We calculated the effective electron mass, lattice parameter a and band gap of 6 crystals of space group I4/mcm that contain oxygen. The calculations used LDA and were run in CP2K 2026.2. The mean atomic mass column is not computed. It is fixed by the chemical formula.

| crystal | electron mass (mₑ) | a (Å) | mean atomic mass (u) | band gap (eV) |
|---|---|---|---|---|
| AlBiO3 | 0.2 | 5.265 | 56.79 | 1.28 |
| AlInO3 | 0.2 | 5.204 | 37.96 | 0.90 |
| YAlO3 | 0.6 | 5.128 | 32.78 | 3.58 |
| AlGaO3 | 0.2 | 5.211 | 28.94 | 0.64 |
| Na3SeO4F | 0.6 | 6.372 | 25.66 | 3.49 |
| ScAlO3 | 1.1 | 5.036 | 23.99 | 2.71 |

The band gap and the effective electron mass tend to rise together. A larger band gap usually comes with a larger effective electron mass. YAlO3 and ScAlO3 go against this. YAlO3 has a larger band gap (3.58 eV against 2.71 eV), yet its effective electron mass is smaller (0.6 mₑ against 1.1 mₑ).

LDA usually gives band gaps that are smaller than measured values.